This table covers 15 crystals that contain lanthanum. Their density, mean nearest-neighbour distance and formation energy were calculated in VASP 6.6.1 at the PBE level. Unlike the other columns, the mean atomic mass follows directly from the formula.

```
crystal               density (g/cm³)  mean nearest-neighbour distance (Å)  mean atomic mass (u)  formation energy (eV/atom)
LaCeCl6 (P-6)                    3.79                                2.931                    61                     -2.3588
LaSc2AlO6 (R32)                  4.62                                1.968                    35                     -3.1959
LaSi (Cmcm)                      5.42                                2.821                    83                     -0.7574
LaRu4P12 (Im-3)                  5.71                                2.366                    54                     -0.7057
La10Si3Ge3 (P-62m)               5.82                                3.123                   106                     -0.6330
LaCoSeO2 (Pmm2)                  6.33                                2.108                    62                     -1.7442
La2TiBiO6 (R3)                   6.36                                2.129                    63                     -2.7496
La4AsN3 (Pm-3m)                  6.41                                2.793                    84                     -1.0593
LaSc2BiO6 (P4/mmm)               6.54                                2.204                    53                     -2.6979
La3Al2BiO9 (P4/mmm)              6.84                                2.101                    55                     -2.6166
La3Ge2N3O4 (I-4m2)               7.12                                2.146                    56                     -1.7748
LaZnAg (P-6m2)                   7.22                                2.928                   104                     -0.3486
La6SnPb (P4/mmm)                 7.39                                3.567                   145                     -0.4376
La3ScCo4Te4 (P-43m)              7.48                                2.746                   101                     -0.7041
LaIr3SiGe (P6_3/mmc)            12.86                                2.631                   136                     -0.7880
```

Of all entries, LaZnAg has the highest formation energy, at -0.3486 eV/atom, and LaSc2AlO6 the lowest, at -3.1959 eV/atom. Crystals with a larger mean nearest-neighbour distance tend to have a higher formation energy as well. LaCeCl6 runs against this trend: its mean nearest-neighbour distance is larger than that of LaRu4P12 (2.931 Å against 2.366 Å), yet its formation energy, at -2.3588 eV/atom, is lower than the -0.7057 eV/atom of LaRu4P12. Mean formation energy: -2.4632 eV/atom for the 6 crystals that contain oxygen, -0.8658 eV/atom for the others. For LaCeCl6 and LaZnAg, the mean nearest-neighbour distance barely differs (2.931 Å, 2.928 Å), while the formation energy does (-2.3588 eV/atom, -0.3486 eV/atom).